For 11 crystals that contain aluminium, birefringence, refractive index and band gap were calculated with PBE+D3(BJ), using VASP 6.6.1. The results are tabulated below.

```
crystal            structure  birefringence, extraordinary less ordinary index  long-wavelength refractive index  band gap (eV)
Al4SeS3                 P3m1                                           -0.3403                             2.486            1.3
Al2SeS                P6_3mc                                           -0.3352                             2.521            1.2
Al2SeS                 P-3m1                                           -0.3328                             2.524            1.2
ScAlO3                  P3m1                                           -0.1744                             1.980            3.6
AlBiO3                   R3m                                           -0.1044                             2.460            2.5
YAlO3                   P3m1                                           -0.0831                             2.000            2.8
MgAl2Se2S2              R-3m                                           -0.0799                             2.330            2.3
AlBiO3                   R3c                                           -0.0539                             2.485            2.8
ScAlO3                   R3m                                           -0.0319                             2.044            2.8
AlPS4                  P-42c                                           -0.0232                             2.156            2.4
AlBiO3      cubic perovskite                                            0.0000                             2.828            1.6
```

At the top of the refractive index range is AlBiO3 (cubic perovskite) with 2.828. At the bottom is ScAlO3 (P3m1) with 1.980. In most pairs of crystals, the one with the larger band gap has the lower refractive index. AlBiO3 (R3c) and AlPS4 break the pattern. Band gap: 2.8 eV for AlBiO3 (R3c), 2.4 eV for AlPS4. Refractive index: 2.485 for AlBiO3 (R3c), 2.156 for AlPS4, so the refractive index of AlBiO3 (R3c) is higher. For the 3 crystals that contain bismuth, the mean refractive index comes to 2.591. The other crystals give 2.255. Calculated with PBE+D3(BJ), band gaps usually come out smaller than in experiment.